For 9 crystals that contain aluminium, we worked out the density, density of states near the Fermi level and basal-plane phonon-limited resistivity at 300 K. The method was r2SCAN, and the program was the unnamed code. The table shows the values. The mean atomic mass is fixed by the formula. The calculations do not change it.

| crystal | structure | mean atomic mass (u) | density (g/cm³) | DOS within 0.2 eV of the Fermi level (states/eV per atom) | basal-plane phonon-limited resistivity at 300 K (μΩ cm) |
|---|---|---|---|---|---|
| Ta2Al3Co | R-3m | 84 | 9.6 | 0.752 | 44 |
| Zr3Al3Cu2Pt | P-62m | 75 | 7.4 | 0.452 | 74 |
| AlAg | P3m1 | 67 | 6.8 | 0.247 | 9 |
| Ti3TaAl2N2 | P3m1 | 51 | 6.4 | 0.416 | 19 |
| NbAl5Ni4 | P4/mmm | 46 | 6.1 | 0.372 | 11 |
| TaAl6Cu | P4/mmm | 51 | 5.5 | 0.498 | 23 |
| TiAl5Ir | P4/mmm | 54 | 5.5 | 0.396 | 18 |
| V2AlC | R3m | 35 | 4.9 | 0.528 | 14 |
| Ti2AlC | P6_3/mmc | 34 | 4.0 | 0.321 | 8 |

- In most cases, a higher basal-plane phonon-limited resistivity at 300 K goes with a higher density of states near the Fermi level. There may be exceptions.
- The trend does not hold for Zr3Al3Cu2Pt and V2AlC. Zr3Al3Cu2Pt has a basal-plane phonon-limited resistivity at 300 K of 74 μΩ cm and V2AlC one of 14 μΩ cm. Still, the density of states near the Fermi level of Zr3Al3Cu2Pt is lower: 0.452 states/eV per atom against 0.528 states/eV per atom.
- Zr3Al3Cu2Pt has the highest basal-plane phonon-limited resistivity at 300 K in the table, at 74 μΩ cm. Ti2AlC has the lowest basal-plane phonon-limited resistivity at 300 K, at 8 μΩ cm.